Shown below are 11 sheets that contain tellurium with their minimum direct gap and electron affinity. All values were calculated with optB86b-vdW using VASP. All structures used here had previously been relaxed with PBE+D3(BJ).

```
crystal,form,minimum direct gap (eV),electron affinity (eV)
W2TeSe3,2 layers,1.3,3.62
Sb2Te3,single layer,0.8,4.14
InTe,3 layers,0.8,4.29
GaTe,4 layers,0.9,4.43
BiSbTe3,2 layers,0.5,4.50
BiAsTe2Se,single layer,0.9,4.55
Bi2Te3,3 layers,0.4,4.61
BiSbTe2Se,2 layers,0.5,4.63
Bi4Te2Se3S,single layer,1.1,4.91
BiSbTeSe2,3 layers,0.5,4.95
MoTeS,2 layers,1.4,5.14
```

The electron affinity does not follow the minimum direct gap in any clear way for these crystals. The 4 crystals that contain antimony have a mean minimum direct gap of 0.6 eV, compared with 1.0 eV for the others.